Isotopically pure lattice thermal conductivity at 300 K and elastic constant C33 for a set of crystals of three elements

The table lists 10 crystals of three elements together with their isotopically pure lattice thermal conductivity at 300 K and elastic constant C33, calculated with PET-MAD-S 1.6 in UPET.

```
crystal           lattice thermal conductivity at 300 K, single isotopes (W/(m K))  C33 (GPa)
GaAlN2 (R3m)                                                                 162.8        433
Al2GaN3 (I-4m2)                                                              135.9        290
ScInN2 (P-4m2)                                                                63.2        168
Al2GaP3 (P3m1)                                                                51.2        163
AlInP2 (R3m)                                                                  36.8        140
Al4Sb3As (R3m)                                                                31.3        112
Sc3AlN4 (R-3m)                                                                19.8        469
Si3Ge4Pb (R3m)                                                                17.4        132
SrMg2Sb2 (P-3m1)                                                               6.3         66
CdHgS2 (P3m1)                                                                  1.6         88
```

The isotopically pure lattice thermal conductivity at 300 K and the elastic constant C33 tend to rise together across the table. A counterexample is provided by ScInN2 and Sc3AlN4. The isotopically pure lattice thermal conductivity at 300 K is 63.2 W/(m K) for ScInN2 and 19.8 W/(m K) for Sc3AlN4, so that of ScInN2 is higher. The elastic constant C33 is 168 GPa for ScInN2 and 469 GPa for Sc3AlN4, so that of ScInN2 is lower. The elastic constant C33 ranges from 66 GPa for SrMg2Sb2 to 469 GPa for Sc3AlN4. A mean elastic constant C33 of 340 GPa is found for the 4 crystals that contain nitrogen, and one of 117 GPa for the rest.